Crystals of four elements: volume per atom and density

The rows hold 17 crystals of four elements. Their volume per atom and density are calculated values, obtained with PBEsol in Quantum ESPRESSO. The mean atomic mass is not a calculated result. It follows from the formula.

```
crystal	structure	mean atomic mass (u)	volume per atom (Å³)	density (g/cm³)
MgZnCdTe3	P6_3mc	97.48	31.84	5.1
Cd2HgSeS2	P3m1	94.75	26.15	6.0
Sc4Ga2PtIr	R-3m	88.32	17.45	8.4
HfVAl2Sb2	F222	87.82	18.42	7.9
Al2In5SbAs6	Imm2	85.67	27.39	5.2
NbV2WSe8	Imm2	84.20	20.87	6.7
NbCu3Se2S2	Cmm2	63.20	20.79	5.0
MgZnSeS	R3m	50.18	22.38	3.7
TiTaVSi6	P2	49.81	13.53	6.1
Zr2TaNbO8	P-4m2	48.69	10.64	7.6
Ti2TaVS8	Cmm2	48.68	18.68	4.3
TiNbMoN3	P3m1	46.46	9.86	7.8
TiNbAlC	P6_3mc	44.94	13.90	5.4
ZrAl2PbO6	I-42m	44.84	10.28	7.2
CrFeNi4S8	F-43m	42.79	14.38	4.9
Li5HfAs2N	P4/mmm	41.89	14.62	4.8
Ca2Mg2CdO5	Immm	32.12	11.80	4.5
```

Crystals with a higher mean atomic mass tend to have a larger volume per atom. One exception is Sc4Ga2PtIr. Its mean atomic mass is higher than that of MgZnSeS, 88.32 u against 50.18 u. Yet its volume per atom is smaller, 17.45 Å³ against 22.38 Å³. Split the table. The 3 crystals that contain oxygen average 10.91 Å³ in volume per atom, the remaining ones 19.30 Å³. MgZnSeS and TiTaVSi6 match in mean atomic mass (50.18 u, 49.81 u) but not in volume per atom (22.38 Å³, 13.53 Å³).